Computed outward shift of the neighbours and maximum shift of a host atom of point defects in crystals that contain nickel

We calculated the outward shift of the neighbours and maximum shift of a host atom of 10 point defects in crystals that contain nickel. The method was PET-OMat-S, and the program was UPET. The results fill the table below.

| crystal | crystal structure | defect | mean outward shift of neighbours (Å) | max. shift of a host atom (Å) |
|---|---|---|---|---|
| Ni7Sn4 | P-6m2 | Ni vacancy (site 2 of 4), cell of 32 atoms | 0.004 | 0.29 |
| NiPdSi2 | P2_1/m | Pd vacancy, cell of 31 atoms | -0.095 | 0.28 |
| CoNi3Si8 | Pmmm | Ni vacancy (site 1 of 2), cell of 23 atoms | -0.138 | 0.17 |
| MgTi2NiO6 | R3 | Mg-on-Ti antisite (site 1 of 2), cell of 40 atoms | 0.102 | 0.15 |
| Be4NiSi | F-43m | Ni-on-Be antisite, cell of 24 atoms | 0.040 | 0.11 |
| NiSi2 | fluorite | Si vacancy, cell of 23 atoms | 0.038 | 0.06 |
| MnNiSb | half-Heusler | Mn vacancy, cell of 23 atoms | 0.056 | 0.06 |
| FeNiB2 | C2/m | Fe-on-Ni antisite, cell of 24 atoms | -0.021 | 0.04 |
| FeNi | R-3m | Fe-on-Ni antisite, cell of 32 atoms | 0.013 | 0.02 |
| MnFeNi | P3m1 | Fe-on-Mn antisite, cell of 27 atoms | 0.002 | 0.01 |

Knowing the outward shift of the neighbours of a crystal in this table tells you little about its maximum shift of a host atom. The Mg-on-Ti antisite in MgTi2NiO6 has the largest outward shift of the neighbours in the table, at 0.102 Å. The Ni vacancy in CoNi3Si8 has the smallest, at -0.138 Å. 4 crystals in the table contain silicon. Their mean outward shift of the neighbours is -0.039 Å. For the rest, it is 0.026 Å.